The table below lists the longitudinal speed of sound, Debye temperature and shear modulus of 9 crystals that contain magnesium, all calculated with PBE in SIESTA.

```
crystal     structure  longitudinal speed of sound (km/s)  elastic Debye temperature (K)  shear modulus (GPa)
Mg3GaN          Pm-3m                               6.639                            522                 51.8
Mg3GaP          Pm-3m                               5.195                            324                 19.1
Mg3GaAs         Pm-3m                               4.260                            244                 13.1
MgGeN2            R3m                               7.155                            570                 65.9
MgS       zinc blende                               6.371                            366                 19.5
MgSc3Ag4        Im-3m                               4.440                            276                 31.0
Mg3In      Cu3Au type                               4.528                            290                 20.9
Mg3Sb2          P-3m1                               4.049                            229                 16.4
Mg3Bi      Cu3Au type                               3.583                            204                 14.9
```

Of all entries, MgGeN2 shows the highest shear modulus (65.9 GPa). At the other end stands Mg3GaAs, with 13.1 GPa. In general, the shear modulus rises with the longitudinal speed of sound, though not in every case.

The trend does not hold for Mg3GaP and MgSc3Ag4. Although the longitudinal speed of sound of Mg3GaP is higher (5.195 km/s compared with 4.440 km/s), its shear modulus of 19.1 GPa is lower than the 31.0 GPa of MgSc3Ag4. The shear modulus falls monotonically along Mg3GaN 51.8 GPa, Mg3GaP 19.1 GPa, Mg3GaAs 13.1 GPa, in which only one element changes down the group.